Listed below are 16 crystals that contain iron together with their maximum atomic spin moment and band gap on the k-point mesh. These values were obtained from calculations with r2SCAN performed in VASP. The crystal structures had been relaxed beforehand with PBE+U. Zero stands for any gap under 0.1 eV. Values of the mean atomic mass were taken from the chemical formula and did not come from the calculations.

| crystal | max. spin moment of an atom (μB) | gap on the k-point mesh (eV) | mean atomic mass (u) |
|---|---|---|---|
| Mn2FeF9 (C2/c) | 4.3 | 0.83 | 28 |
| RbFe3F10 (I-42m) | 4.3 | 2.69 | 32 |
| ZnFeAgF6 (P321) | 4.3 | 0.97 | 38 |
| CrFeAg2O4 (C2) | 4.1 | 1.07 | 48 |
| Fe7IrO12 (C2/m) | 4.1 | 0.00 | 39 |
| RbFeSiO4 (Pna2_1) | 4.1 | 2.69 | 33 |
| NaFePtO3 (Fddd) | 4.0 | 0.00 | 54 |
| Lu3YFe4O12 (Pm) | 4.0 | 1.73 | 51 |
| BeFe5O8 (F-43m) | 4.0 | 0.00 | 30 |
| NbFe3Co2O8 (C2) | 3.9 | 0.00 | 36 |
| Na2Fe3PdO6 (R-3m) | 3.7 | 0.00 | 35 |
| Fe2Mo2O7 (Fdd2) | 3.6 | 0.35 | 38 |
| Nb6FePb2O18 (R3) | 3.6 | 1.20 | 49 |
| Ba2Fe3AgO6 (Fmmm) | 3.6 | 1.03 | 54 |
| Rb2Na4Fe2O5 (P4_2/mnm) | 3.5 | 1.94 | 35 |
| Na2Tl2Fe2O7 (P-3m1) | 2.5 | 0.00 | 52 |

For the rest of the table the mean band gap on the k-point mesh was 0.55 eV, whereas for the 3 crystals that contain rubidium it was 2.44 eV. No clear relation between the maximum atomic spin moment and the band gap on the k-point mesh was evident in this table.